## Calculated maximum atomic spin moment and maximum gap near the Fermi level of point defects in crystals that contain oxygen

For 10 point defects in crystals that contain oxygen, this entry gives maximum atomic spin moment and maximum gap near the Fermi level as obtained from PBEsol calculations in VASP.

```json
[
  {"crystal": "BiFeO3", "crystal structure": "R3c", "defect": "Fe vacancy, cell of 29 atoms", "max. spin moment of an atom (μB)": 3.7, "max. gap near the Fermi level (eV)": 0.3},
  {"crystal": "SiO2", "crystal structure": "I-42d", "defect": "Si vacancy, cell of 23 atoms", "max. spin moment of an atom (μB)": 0.7, "max. gap near the Fermi level (eV)": 4.3},
  {"crystal": "CdHClO", "crystal structure": "P6_3mc", "defect": "H vacancy, cell of 31 atoms", "max. spin moment of an atom (μB)": 0.7, "max. gap near the Fermi level (eV)": 2.0},
  {"crystal": "Si2N2O", "crystal structure": "Cmc2_1", "defect": "Si vacancy, cell of 29 atoms", "max. spin moment of an atom (μB)": 0.6, "max. gap near the Fermi level (eV)": 4.2},
  {"crystal": "HfCdB2O6", "crystal structure": "R-3", "defect": "Ag-doped, cell of 40 atoms", "max. spin moment of an atom (μB)": 0.4, "max. gap near the Fermi level (eV)": 3.2},
  {"crystal": "MgZn3O4", "crystal structure": "Pm", "defect": "12.5% N", "max. spin moment of an atom (μB)": 0.4, "max. gap near the Fermi level (eV)": 0.9},
  {"crystal": "Mg2Zn2CdO5", "crystal structure": "Cm", "defect": "Mg vacancy (site 2 of 2), cell of 29 atoms", "max. spin moment of an atom (μB)": 0.3, "max. gap near the Fermi level (eV)": 1.2},
  {"crystal": "LaYNb2O8", "crystal structure": "C2", "defect": "6.25% P", "max. spin moment of an atom (μB)": 0.2, "max. gap near the Fermi level (eV)": 0.7},
  {"crystal": "HfSiO4", "crystal structure": "I4_1/amd", "defect": "K-doped, cell of 48 atoms", "max. spin moment of an atom (μB)": 0.2, "max. gap near the Fermi level (eV)": 4.9},
  {"crystal": "La2ZnNiO6", "crystal structure": "R-3", "defect": "La-on-Ni antisite, cell of 40 atoms", "max. spin moment of an atom (μB)": 0.1, "max. gap near the Fermi level (eV)": 0.3}
]
```

A mean maximum gap near the Fermi level of 4.5 eV holds for the 3 crystals that contain silicon. For the remaining crystals it is 1.2 eV. The maximum gap near the Fermi level gives little guide to the maximum atomic spin moment here.